Minimum direct gaps of crystals that contain selenium

For 9 crystals that contain selenium I ran SCAN calculations in VASP to get the minimum direct gaps. The values are in the table. Geometries: relaxed earlier with PBE+D3(BJ), then kept fixed for these calculations. Mean atomic masses follow from the formulas alone.

```
crystal     structure  minimum direct gap (eV)  mean atomic mass (u)
MoSeS             R3m                      1.8                  69.0
MoSeS           P-3m1                      1.7                  69.0
W2SeS3             Pm                      1.7                  90.5
AlAsSe2S2         P-4                      1.4                  54.0
InSe             C2/m                      1.3                  96.9
MoSeS            P3m1                      1.1                  69.0
MoSeS           P-6m2                      0.9                  69.0
ScAsTeSe2         R3m                      0.7                  81.1
Na2Al2Se3S       P3m1                      0.3                  46.1
```

In these crystals the minimum direct gap and the mean atomic mass look unrelated. MoSeS (R3m) has the largest minimum direct gap in the table (1.8 eV), and Na2Al2Se3S has the smallest minimum direct gap (0.3 eV).